## Calculated elastic constant C44 and volume per atom of crystals that contain magnesium

The table lists the elastic constant C44 and volume per atom of 11 crystals that contain magnesium, calculated with LDA in VASP 6.6.1. The mean atomic mass needs no calculation of the crystal. The formula gives it.

```json
[
  {"crystal": "Na2MgZn (P6_3/mmc)", "C44 (GPa)": 7.93, "mean atomic mass (u)": 33.9, "volume per atom (Å³)": 23.562},
  {"crystal": "MgCdS2 (P3m1)", "C44 (GPa)": 15.69, "mean atomic mass (u)": 50.2, "volume per atom (Å³)": 22.998},
  {"crystal": "MgSc (CsCl type)", "C44 (GPa)": 56.77, "mean atomic mass (u)": 34.6, "volume per atom (Å³)": 21.715},
  {"crystal": "MgZn3Se4 (Pm-3m)", "C44 (GPa)": 37.99, "mean atomic mass (u)": 67.0, "volume per atom (Å³)": 18.302},
  {"crystal": "SrMgO2 (R-3m)", "C44 (GPa)": 79.98, "mean atomic mass (u)": 36.0, "volume per atom (Å³)": 12.536},
  {"crystal": "MgZn2CdO4 (P3m1)", "C44 (GPa)": 24.96, "mean atomic mass (u)": 41.4, "volume per atom (Å³)": 12.435},
  {"crystal": "Mg2SiSnN4 (I-4)", "C44 (GPa)": 128.81, "mean atomic mass (u)": 31.4, "volume per atom (Å³)": 11.936},
  {"crystal": "MgH2 (rutile)", "C44 (GPa)": 38.33, "mean atomic mass (u)": 8.8, "volume per atom (Å³)": 9.723},
  {"crystal": "MgZnGe2O6 (R3)", "C44 (GPa)": 63.47, "mean atomic mass (u)": 33.1, "volume per atom (Å³)": 9.580},
  {"crystal": "Mg3ZnO4 (R-3m)", "C44 (GPa)": 97.82, "mean atomic mass (u)": 25.3, "volume per atom (Å³)": 9.118},
  {"crystal": "MgZnSi2O6 (R3)", "C44 (GPa)": 73.00, "mean atomic mass (u)": 24.2, "volume per atom (Å³)": 8.705}
]
```

Crystals with a higher elastic constant C44 mostly have a smaller volume per atom. MgSc and MgZn2CdO4 go against it. Although the elastic constant C44 of MgSc (56.77 GPa) is higher than that of MgZn2CdO4 (24.96 GPa), its volume per atom (21.715 Å³) is larger than the 12.435 Å³ of MgZn2CdO4. MgZn3Se4 and MgH2 nearly match in elastic constant C44 (37.99 GPa, 38.33 GPa). In volume per atom they clearly do not (18.302 Å³, 9.723 Å³). The highest elastic constant C44 belongs to Mg2SiSnN4, at 128.81 GPa, and the lowest elastic constant C44 to Na2MgZn, at 7.93 GPa.

As a rule, LDA volumes are slightly below measured ones, so LDA densities are slightly above.